Calculated lattice parameter c and mean nearest-neighbour distance for crystals of the NiAs type that contain tin

Below are 9 crystals of the NiAs type that contain tin with their lattice parameter c and mean nearest-neighbour distance. Each value was calculated in VASP 6.6.1 with PBE.

```
crystal   c (Å)  mean nearest-neighbour distance (Å)
PtSn     5.5118                                 2.77
IrSn     5.6560                                 2.73
AuSn     5.6587                                 2.87
RhSn     5.7756                                 2.70
GaSn     5.9380                                 2.95
InSn     6.3855                                 3.14
GeSn     6.9007                                 2.93
SnSe     7.5005                                 3.05
SnSb     7.5266                                 3.11
```

As a rule of thumb, a larger mean nearest-neighbour distance comes with a larger lattice parameter c in this table. Some crystals do not follow it. The trend does not hold for PtSn and RhSn. Mean nearest-neighbour distance: 2.77 Å for PtSn, 2.70 Å for RhSn. Lattice parameter c: 5.5118 Å for PtSn, 5.7756 Å for RhSn. So PtSn has the larger mean nearest-neighbour distance, but its lattice parameter c is smaller. The mean nearest-neighbour distance is largest for InSn and smallest for RhSn. The values are 3.14 Å and 2.70 Å.